Crystals that contain lanthanum compared by effective electron mass and density

We calculated the effective electron mass and density for 18 crystals that contain lanthanum, using PBE in VASP, and collected the results in the table that follows. The mean atomic mass is just the formula worked out, not something the calculations produce.

| crystal | electron mass (mₑ) | density (g/cm³) | mean atomic mass (u) |
|---|---|---|---|
| LaTaPb2O6 (R-3) | 0.47 | 8.7 | 83 |
| LaLuO3 (Pnma) | 2.27 | 8.2 | 72 |
| La2InBiO6 (P-6m2) | 0.70 | 6.8 | 70 |
| La2LuTaO7 (Cmmm) | 0.58 | 7.6 | 68 |
| RbLaHf2O6 (Amm2) | 0.74 | 7.9 | 68 |
| LaCuPCl (R3m) | 1.01 | 3.5 | 67 |
| LaScPbO4 (I4mm) | 0.49 | 7.1 | 65 |
| NaLaHf2O6 (Cmmm) | 0.89 | 7.5 | 61 |
| NaLaHf2O6 (I-42m) | 1.53 | 7.6 | 61 |
| La2AlBiO6 (P-6m2) | 0.59 | 6.3 | 61 |
| LaYO3 (Pnma) | 2.26 | 5.9 | 55 |
| LaTa2AlO8 (C2) | 0.94 | 6.7 | 55 |
| La2YScO6 (P3m1) | 1.36 | 5.8 | 51 |
| La2BeSnO6 (R-3) | 0.72 | 6.9 | 50 |
| LaY2ScO6 (R3) | 0.92 | 5.3 | 46 |
| La2SO6 (C2/c) | 2.06 | 5.3 | 45 |
| LaMgAlO4 (I4mm) | 0.35 | 4.9 | 36 |
| NaLaTi2O6 (Amm2) | 0.85 | 4.9 | 35 |

If you try to line up the mean atomic masses against the effective electron masses, no clear pattern comes out for these crystals.